Using GPAW 26.7.0 with PBEsol, I calculated the formation energy and band gap of 9 crystals that contain strontium, and these are the values.

```
crystal             structure  formation energy (eV/atom)  band gap (eV)
SrTiMnSe4                Imma                       −0.96           0.00
SrO2                   I4/mmm                       −1.96           2.83
Sr2HfTiO6               Fm-3m                       −3.30           2.53
Sr3Zr3In2C2             P-4m2                       −0.07           0.00
SrZrSnPbO6             P4/mmm                       −2.40           2.02
SrMg4Si3               P4/mmm                       −0.29           0.00
SrPbO3       cubic perovskite                       −1.68           0.00
SrHfO3                   P4mm                       −3.37           3.67
BaSrNiAsO6              F-43m                       −1.82           0.00
```

- At the top of the range in formation energy is Sr3Zr3In2C2 with −0.07 eV/atom, at the bottom SrHfO3 with −3.37 eV/atom.
- Crystals with a higher formation energy mostly have a smaller band gap.
- An exception to this tendency: SrO2 has a formation energy of −1.96 eV/atom, above the −3.30 eV/atom of Sr2HfTiO6, but its band gap (2.83 eV) is larger than that of Sr2HfTiO6 (2.53 eV).
- For the 6 crystals that contain oxygen, the formation energy averages −2.42 eV/atom, while the others average −0.44 eV/atom.